The table lists 8 crystals with the Heusler structure together with their net spin moment per atom and volume per atom. All values were calculated with AM05 in VASP 6.6.1.

```
crystal  net moment per atom (μB)  volume per atom (Å³)
MnGaCo2                      1.02                11.132
MnCo2Ge                      1.25                11.271
MnNi2Sb                      0.98                13.242
MnGaRh2                      1.02                13.248
VNi2Sb                       0.39                13.313
MnRh2Ge                      1.16                13.412
FeRu2Sn                      1.01                14.418
FeRu2Pb                      1.05                15.033
```

For FeRu2Pb the volume per atom is 15.033 Å³, the largest value in the table. For MnGaCo2 it is 11.132 Å³, the smallest value. Sorting by the volume per atom does not put the net spin moment per atom in any clear order. The two quantities appear unrelated here. For MnNi2Sb and VNi2Sb, the volume per atom is almost the same, at 13.242 Å³ and 13.313 Å³. The net spin moment per atom is clearly different. It is 0.98 μB for MnNi2Sb and 0.39 μB for VNi2Sb. Consider only the 5 crystals that contain manganese. Their mean volume per atom comes to 12.461 Å³. The remaining crystals give a mean of 14.255 Å³.